### Point defects in crystals that contain molybdenum: change in volume per atom, distance to the site's neighbours and density of states near the Fermi level

For 12 point defects in crystals that contain molybdenum, the change in volume per atom, distance to the site's neighbours and density of states near the Fermi level were calculated with PBE, using VASP 6.6.1, and are given below.

```json
[
  {"crystal": "TiMoC", "crystal structure": "P3m1", "defect": "B-doped, cell of 27 atoms", "change in volume (%)": 0.50, "mean distance to neighbours (Å)": 2.166, "DOS within 0.4 eV of the Fermi level (states/eV per atom)": 0.656},
  {"crystal": "WMoN2", "crystal structure": "P-6m2", "defect": "25% O, +1% biaxial strain in the (0001) plane", "change in volume (%)": 18.21, "mean distance to neighbours (Å)": 2.434, "DOS within 0.4 eV of the Fermi level (states/eV per atom)": 0.584},
  {"crystal": "Ti3Mo5N8", "crystal structure": "Pmm2", "defect": "12.5% H", "change in volume (%)": 0.00, "mean distance to neighbours (Å)": 2.212, "DOS within 0.4 eV of the Fermi level (states/eV per atom)": 0.414},
  {"crystal": "Al2CoMo", "crystal structure": "P4/mmm", "defect": "Rh-doped, cell of 32 atoms", "change in volume (%)": -0.55, "mean distance to neighbours (Å)": 2.805, "DOS within 0.4 eV of the Fermi level (states/eV per atom)": 0.640},
  {"crystal": "MoP2", "crystal structure": "Cmc2_1", "defect": "Se-doped, cell of 36 atoms", "change in volume (%)": 0.81, "mean distance to neighbours (Å)": 2.283, "DOS within 0.4 eV of the Fermi level (states/eV per atom)": 0.185},
  {"crystal": "Al5Mo", "crystal structure": "R-3c", "defect": "25% W", "change in volume (%)": -0.04, "mean distance to neighbours (Å)": 2.794, "DOS within 0.4 eV of the Fermi level (states/eV per atom)": 0.254},
  {"crystal": "Cr2WMoN4", "crystal structure": "P3m1", "defect": "Ti-doped, cell of 32 atoms", "change in volume (%)": -0.33, "mean distance to neighbours (Å)": 2.190, "DOS within 0.4 eV of the Fermi level (states/eV per atom)": 0.584},
  {"crystal": "WMo7N8", "crystal structure": "P-6m2", "defect": "14.3% Bi", "change in volume (%)": 9.00, "mean distance to neighbours (Å)": 2.793, "DOS within 0.4 eV of the Fermi level (states/eV per atom)": 0.336},
  {"crystal": "MoSi2", "crystal structure": "Fmmm", "defect": "Nb-doped, +0.75% biaxial strain in the (110) plane, cell of 27 atoms", "change in volume (%)": 0.34, "mean distance to neighbours (Å)": 2.651, "DOS within 0.4 eV of the Fermi level (states/eV per atom)": 0.181},
  {"crystal": "Ta2AlMoN2", "crystal structure": "P4mm", "defect": "O-doped, cell of 24 atoms", "change in volume (%)": 0.21, "mean distance to neighbours (Å)": 2.303, "DOS within 0.4 eV of the Fermi level (states/eV per atom)": 0.545},
  {"crystal": "FePt2MoSn2", "crystal structure": "R3m", "defect": "Pb-doped, cell of 24 atoms", "change in volume (%)": 4.62, "mean distance to neighbours (Å)": 2.997, "DOS within 0.4 eV of the Fermi level (states/eV per atom)": 0.915},
  {"crystal": "MoN", "crystal structure": "P6_3mc", "defect": "Sb-doped, cell of 32 atoms", "change in volume (%)": 2.92, "mean distance to neighbours (Å)": 2.382, "DOS within 0.4 eV of the Fermi level (states/eV per atom)": 0.473}
]
```

The changes in volume per atom did not follow the densities of states near the Fermi level in any clear way. The density of states near the Fermi level ranged from 0.181 states/eV per atom for Nb-doped MoSi2 to 0.915 states/eV per atom for Pb-doped FePt2MoSn2.